Calculations with PBEsol in Quantum ESPRESSO 7.5 supplied the volume per atom and density shown below for 10 crystals that contain lanthanum. Mean atomic masses are derived from the formulae, not from the calculations.

```
crystal       structure  volume per atom (Å³)  mean atomic mass (u)  density (g/cm³)
Sr6Ca3La5            Pm                  42.0                 95.75             3.78
La3Sc        Cu3Au type                  31.5                115.42             6.09
Li2La       cubic Laves                  25.4                 50.93             3.33
La3ZnO4           P-43m                  22.0                 68.26             5.16
LaAl6            P4/nbm                  20.2                 42.97             3.54
Ba2LaNbO6         Fm-3m                  16.2                 60.25             6.18
La2HgSnO6        P4/mmm                  14.6                 69.31             7.88
LaScTiBiO6           Pm                  14.0                 53.67             6.36
La4Hf3O12           R-3                  13.4                 67.53             8.36
LaScAlBiO6           R3                  12.0                 51.58             7.14
```

The density is highest for La4Hf3O12 and lowest for Li2La, the two values being 8.36 g/cm³ and 3.33 g/cm³. The density and the volume per atom broadly move in opposite directions: where the former is higher, the latter is usually smaller. One exception is La3Sc: its density of 6.09 g/cm³ is higher than the 3.54 g/cm³ of LaAl6, but its volume per atom, 31.5 Å³, is larger than that of LaAl6, 20.2 Å³. That La3Sc is denser than LaAl6 while having the larger volume per atom is explained entirely by the heavier average mass of its atoms, 115.42 u compared with 42.97 u. Density is mean atomic mass over volume per atom. La3Sc and Ba2LaNbO6 have almost the same density (6.09 g/cm³ and 6.18 g/cm³), but their volumes per atom differ clearly: 31.5 Å³ against 16.2 Å³.